## Table: lattice parameter c, Drude plasma energy and basal-plane phonon-limited resistivity at 300 K of crystals of space group R-3m that contain iridium

This table covers 6 crystals of space group R-3m that contain iridium. It shows lattice parameter c, Drude plasma energy and basal-plane phonon-limited resistivity at 300 K. These were computed with PBEsol, using the unnamed plane-wave code.

| crystal | c (Å) | Drude plasma energy (eV) | basal-plane phonon-limited resistivity at 300 K (μΩ cm) |
|---|---|---|---|
| Hf2Al3Ir | 12.5887 | 3.939 | 33.5 |
| PdIrO2 | 17.6157 | 2.953 | 14.5 |
| NiIr | 12.3574 | 7.543 | 10.6 |
| PtIr | 13.3164 | 8.540 | 8.3 |
| IrRu | 13.1580 | 9.944 | 5.9 |
| RhIr | 13.1968 | 9.842 | 5.1 |

Hf2Al3Ir has the highest basal-plane phonon-limited resistivity at 300 K, at 33.5 μΩ cm. RhIr has the lowest, at 5.1 μΩ cm. Crystals with a higher Drude plasma energy mostly have a lower basal-plane phonon-limited resistivity at 300 K. The tendency does not hold for Hf2Al3Ir and PdIrO2. The Drude plasma energy is 3.939 eV for Hf2Al3Ir and 2.953 eV for PdIrO2. The basal-plane phonon-limited resistivity at 300 K is 33.5 μΩ cm for Hf2Al3Ir and 14.5 μΩ cm for PdIrO2, so higher for Hf2Al3Ir.